Oxygen vacancies in crystals that contain oxygen with their calculated gap between filled and empty levels, maximum shift of a host atom and outward shift of the neighbours

The table lists the gap between filled and empty levels, maximum shift of a host atom and outward shift of the neighbours of 15 oxygen vacancies in crystals that contain oxygen. All values were calculated with PBEsol in VASP 6.6.1.

```
crystal      crystal structure                                                                defect  gap between filled and empty levels (eV)  max. shift of a host atom (Å)  mean outward shift of neighbours (Å)
Na2NbBiO6                   R3                             O vacancy (site 1 of 2), cell of 29 atoms                                      0.92                           0.99                                -0.046
ZnSiO3                    Imm2                             O vacancy (site 1 of 4), cell of 29 atoms                                      2.30                           0.81                                -0.237
Hf2SiSnO8                 Imm2                             O vacancy (site 4 of 4), cell of 23 atoms                                      2.07                           0.81                                -0.102
W3MoO12                     P4                             O vacancy (site 3 of 6), cell of 31 atoms                                      0.00                           0.53                                 0.532
MgGa3InCdO8                R3m                   O vacancy (next to 1 Cd and 3 Ga), cell of 27 atoms                                      0.60                           0.46                                -0.099
LiAuO                     Cmme                                           O vacancy, cell of 23 atoms                                      1.41                           0.36                                -0.193
ZrTi3O8                     Pm                             O vacancy (site 5 of 8), cell of 23 atoms                                      0.48                           0.36                                -0.041
ZrHfGe2O8                  I-4                             O vacancy (site 1 of 2), cell of 23 atoms                                      2.70                           0.35                                -0.347
Ga2Cd3O6                   R3m                             O vacancy (site 2 of 6), cell of 32 atoms                                      0.52                           0.30                                -0.295
Ga3InO6                     Cm                             O vacancy (site 4 of 6), cell of 29 atoms                                      1.75                           0.25                                -0.058
HfGeSn2O8                 Immm                   O vacancy (next to 1 Ge and 2 Sn), cell of 23 atoms                                      0.75                           0.19                                -0.020
SrTiO3                  I4/mcm                             O vacancy (6-fold site), cell of 39 atoms                                      0.00                           0.16                                 0.139
La2SeO2                   C2/m  O vacancy, +1% biaxial strain in the (10-10) plane, cell of 29 atoms                                      0.29                           0.13                                 0.114
MgO                   wurtzite                                           O vacancy, cell of 35 atoms                                      2.10                           0.05                                 0.006
Be4TeO7                  F-43m                             O vacancy (4-fold site), cell of 47 atoms                                      0.46                           0.04                                -0.041
```

The outward shift of the neighbours mostly runs against the gap between filled and empty levels. A larger gap between filled and empty levels usually comes with a smaller outward shift of the neighbours. The O vacancy in MgO and the O vacancy in Ga2Cd3O6 go against this. Although the O vacancy in MgO has the larger gap between filled and empty levels of the two (2.10 eV and 0.52 eV), its outward shift of the neighbours of 0.006 Å is larger than the -0.295 Å of the O vacancy in Ga2Cd3O6. The outward shift of the neighbours ranges from -0.347 Å for the O vacancy in ZrHfGe2O8 to 0.532 Å for the O vacancy in W3MoO12.